### Calculated formation energy and net spin moment per atom of crystals of three elements

For 9 crystals of three elements, we calculated the formation energy and net spin moment per atom using PBE as implemented in VASP, and the results are collected here. Unlike the other columns, the mean atomic mass follows from the composition.

| crystal | structure | formation energy (eV/atom) | mean atomic mass (u) | net moment per atom (μB) |
|---|---|---|---|---|
| HfFeO3 | R-3 | -2.40 | 56 | 0.8 |
| TiNbCo6 | P4/mmm | -0.22 | 62 | 0.5 |
| Na8CrAs4 | Fd-3m | -0.39 | 41 | 0.2 |
| Cr4AlC3 | P6_3/mmc | -0.03 | 34 | 0.1 |
| VMnB3 | Cmcm | -0.66 | 28 | 0.0 |
| Mn3Au3Sn2 | Amm2 | 0.09 | 124 | 1.4 |
| Mg3Mn3Al7 | P6_3/mmc | -0.06 | 33 | 0.0 |
| YNiO3 | Pnma | -2.22 | 39 | 0.2 |
| YCr4Si2 | P4_2/mnm | -0.21 | 50 | 0.0 |

As a general tendency, the net spin moment per atom is larger in crystals whose mean atomic mass is higher. Compare YCr4Si2 and Cr4AlC3: the mean atomic mass is higher for YCr4Si2 (50 u against 34 u), while the net spin moment per atom of YCr4Si2 is smaller (0.0 μB against 0.1 μB).